Change in volume per atom and distance to the site's neighbours calculated for point defects in crystals that contain tellurium

The table gives the change in volume per atom and distance to the site's neighbours calculated for 20 point defects in crystals that contain tellurium. The calculations were performed with VASP at the r2SCAN+D3(BJ) level.

| crystal | crystal structure | defect | change in volume (%) | mean distance to neighbours (Å) |
|---|---|---|---|---|
| CuTe | Pmmn | 25% Bi | -0.4 | 2.7746 |
| ZrHf2Te2Se4 | P3m1 | I-doped, cell of 36 atoms | 1.3 | 2.9696 |
| ZrTe2 | CdI2 type | Ta-doped, cell of 27 atoms | -1.6 | 2.8208 |
| Hf2TeSe3 | P-3m1 | 8.33% Nb | -1.4 | 2.6905 |
| Sb4Te5Se | R3m | 20% As | -7.1 | 2.7635 |
| W4Te3Se5 | P3m1 | 20% P | -1.2 | 2.3927 |
| BiSbTe2Se | Pm | 25% As | -7.7 | 2.9670 |
| Hf2TeSeS2 | Pm | Y-doped, cell of 24 atoms | 1.9 | 2.8372 |
| Hf3Te2 | I4/mmm | 16.7% Ti | -2.0 | 3.0463 |
| BiTeI | P6_3mc | Se-doped, cell of 24 atoms | -1.9 | 2.9127 |
| NbWTe2Se2 | P-6m2 | 25% Sb | -1.4 | 2.9629 |
| Bi2Te3 | R-3m | I-doped, cell of 35 atoms | 1.0 | 3.2690 |
| MoTe2 | P2_1/m | 12.5% As | -3.3 | 2.6360 |
| Mo4Te3S5 | P3m1 | Se-doped, cell of 48 atoms | 0.5 | 2.5485 |
| PtTe | R-3m | Bi-doped, cell of 28 atoms | 0.4 | 2.7001 |
| In2Sb2Te5Se | Cm | 10% Bi | -1.0 | 2.9992 |
| Ga2TeSe | P-6m2 | Cl-doped, cell of 32 atoms | -0.7 | 2.5688 |
| MoTeSe | P-6m2 | Sb-doped, cell of 24 atoms | -0.3 | 2.7599 |
| Zr3Te2 | I4/mmm | I-doped, cell of 25 atoms | 0.4 | 3.0029 |
| PtTe2 | CdI2 type | Se-doped, cell of 27 atoms | -0.8 | 2.5981 |

Among the crystals considered, I-doped Bi2Te3 has the largest distance to the site's neighbours, at 3.2690 Å, while the smallest distance to the site's neighbours, 2.3927 Å, is obtained for W4Te3Se5 with 20% P. When the distance to the site's neighbours is compared with the change in volume per atom, no clear pattern emerges. The 3 crystals that contain bismuth have a mean distance to the site's neighbours of 3.0496 Å, compared with 2.7689 Å for the others.